Here we consider 9 crystals of space group Pm-3m that contain sulfur and report their band gap and Poisson's ratio, which were calculated at the r2SCAN level with the unnamed code.

```
crystal,band gap (eV),Poisson's ratio
Cd4SO3,0.4,0.3240
Cd4S3O,0.2,0.3045
Sn3PbS4,0.0,0.2699
SnPb3S4,0.0,0.2682
Pb4SeS3,0.6,0.2664
Sr4Te3S,2.3,0.2328
Sr4TeS3,2.6,0.2276
Yb4Se3S,0.0,0.1866
Yb4SeS3,0.0,0.1802
```

Within this table, the band gap and the Poisson's ratio show no clear relation to each other. At one end of the range stands Cd4SO3, with a Poisson's ratio of 0.3240, and at the other Yb4SeS3, with 0.1802. For the 3 entries that contain selenium, the mean Poisson's ratio comes to 0.2111. The other entries average 0.2712.